# Point defects in crystals that contain tellurium: change in volume per atom, maximum gap near the Fermi level and distance to the site's neighbours

The table below lists the change in volume per atom, maximum gap near the Fermi level and distance to the site's neighbours of 9 point defects in crystals that contain tellurium. I calculate all values with PBE in GPAW 26.7.0.

<table>
<tr><th>crystal</th><th>crystal structure</th><th>defect</th><th>change in volume (%)</th><th>max. gap near the Fermi level (eV)</th><th>mean distance to neighbours (Å)</th></tr>
<tr><td>MgZnTe2</td><td>Cm</td><td>25% Ag</td><td>-1.04</td><td>1.339</td><td>2.7826</td></tr>
<tr><td>ZnTe</td><td>zinc blende</td><td>12.5% Al</td><td>2.83</td><td>0.939</td><td>2.7263</td></tr>
<tr><td>Zn4Te3S</td><td>P-43m</td><td>12.5% Cu</td><td>-1.86</td><td>0.791</td><td>2.5312</td></tr>
<tr><td>ZnGa2Te4</td><td>I-4</td><td>Pb-doped, cell of 35 atoms</td><td>2.46</td><td>0.706</td><td>3.0016</td></tr>
<tr><td>ZnCd3Te4</td><td>P-43m</td><td>Se-doped, cell of 32 atoms</td><td>-1.21</td><td>0.663</td><td>2.6678</td></tr>
<tr><td>CdTe</td><td>zinc blende</td><td>P-doped, cell of 32 atoms</td><td>-2.23</td><td>0.645</td><td>2.5287</td></tr>
<tr><td>Zn4Te2SeS</td><td>Amm2</td><td>12.5% Cu</td><td>-1.67</td><td>0.526</td><td>2.4943</td></tr>
<tr><td>GeSnTeSe</td><td>R3m</td><td>14.3% Br</td><td>1.20</td><td>0.446</td><td>3.1608</td></tr>
<tr><td>K2MnTe2</td><td>Ibam</td><td>12.5% Sb</td><td>-0.28</td><td>0.392</td><td>2.6674</td></tr>
</table>

Of all the crystals here, MgZnTe2 with 25% Ag comes out with the largest maximum gap near the Fermi level (1.339 eV), while K2MnTe2 with 12.5% Sb has the smallest (0.392 eV). Here the maximum gap near the Fermi level and the distance to the site's neighbours seem unrelated, at least in any way the table makes clear. Of the crystals in the table, 6 contain zinc. Their mean maximum gap near the Fermi level is 0.827 eV, against 0.494 eV for the others.